Band gaps of crystals that contain indium

I ran r2SCAN+D3(BJ)-ATM calculations in the unnamed plane-wave code for 8 crystals that contain indium. The table gives their band gaps. The crystal structures had been relaxed beforehand with r2SCAN, a different method from the one used here. The mean atomic mass was not calculated. It is read off from the formula of each crystal.

```
crystal,mean atomic mass (u),band gap (eV)
MgHfIn2O6 (P-3m1),52.84,1.937
Al2In3P5 (R3m),55.33,1.575
Al2In3As5 (R3m),77.30,0.720
Al2In3N5 (R3m),46.85,0.620
Al2In3Sb5 (R3m),100.72,0.591
In5As3N2 (R3m),82.69,0.000
Ga4In3Sb7 (R3m),105.41,0.000
In4As2PN (P1),81.76,0.000
```

In the series Al2In3N5 0.620 eV, Al2In3P5 1.575 eV, Al2In3As5 0.720 eV, Al2In3Sb5 0.591 eV, one element moves down its group. The band gap goes up at some steps and down at others. Crystals with a larger band gap mostly have a lower mean atomic mass. It is a tendency, not a strict rule. Al2In3P5 is one case that doesn't fit. Its band gap of 1.575 eV is larger than the 0.620 eV of Al2In3N5. Its mean atomic mass of 55.33 u is higher than the 46.85 u of Al2In3N5. 3 crystals in the table contain nitrogen. Their mean band gap is 0.207 eV, against 0.965 eV for the others.